# Band gaps of crystals that contain indium

Calculations with vdW-DF-cx, run in Quantum ESPRESSO 7.5, provide the band gaps of the 20 crystals that contain indium listed below. The atomic positions and cell shapes had been optimized beforehand with PBE. The mean atomic mass is obtained from the formula, not from the computational results.

| crystal | structure | band gap (eV) | mean atomic mass (u) |
|---|---|---|---|
| Al3InN4 | P-6m2 | 2.05 | 31 |
| Sc2InN3 | C2/m | 1.17 | 41 |
| Sc2InN3 | P-3m1 | 1.02 | 41 |
| ScAlIn2N4 | P3m1 | 0.90 | 45 |
| AlInB2N4 | R3m | 0.77 | 27 |
| YAlIn2N4 | P3m1 | 0.73 | 50 |
| AlGaIn2N4 | Pm | 0.54 | 48 |
| AlGaIn2N4 | P3m1 | 0.37 | 48 |
| InB3N4 | P-6m2 | 0.24 | 25 |
| YIn3N4 | C2/m | 0.22 | 61 |
| GaInN2 | P3m1 | 0.20 | 53 |
| Al2In3Bi2As3 | R3m | 0.00 | 104 |
| GaInSbAs | Pmm2 | 0.00 | 95 |
| ScInGe | half-Heusler | 0.00 | 77 |
| Ga3In4As6P | R3m | 0.00 | 82 |
| GaInAsN | Pmm2 | 0.00 | 68 |
| InPt6Sb | P4/mmm | 0.00 | 176 |
| InPt6Bi | P4/mmm | 0.00 | 187 |
| BaTaInSi2 | Cmmm | 0.00 | 98 |
| BaHfInSi2 | Cmmm | 0.00 | 97 |

- Splitting the table into the 12 crystals that contain nitrogen and the remainder gives mean band gaps of 0.68 eV and 0.00 eV, respectively.
- As a rule, those crystals whose mean atomic mass is higher have a band gap that is smaller.
- Not every pair follows the trend. ScAlIn2N4, whose mean atomic mass is higher than that of InB3N4 (45 u versus 25 u), has a band gap of 0.90 eV, which is larger than the 0.24 eV found for InB3N4.
- A further counterexample is provided by Sc2InN3 (C2/m) and AlInB2N4. Although the mean atomic mass of Sc2InN3 (C2/m) is higher (41 u against 27 u), its band gap is larger, at 1.17 eV as opposed to 0.77 eV for AlInB2N4.

Not every crystal considered here is necessarily one that can be made, because calculations of this kind do not show this, and some exist only on paper.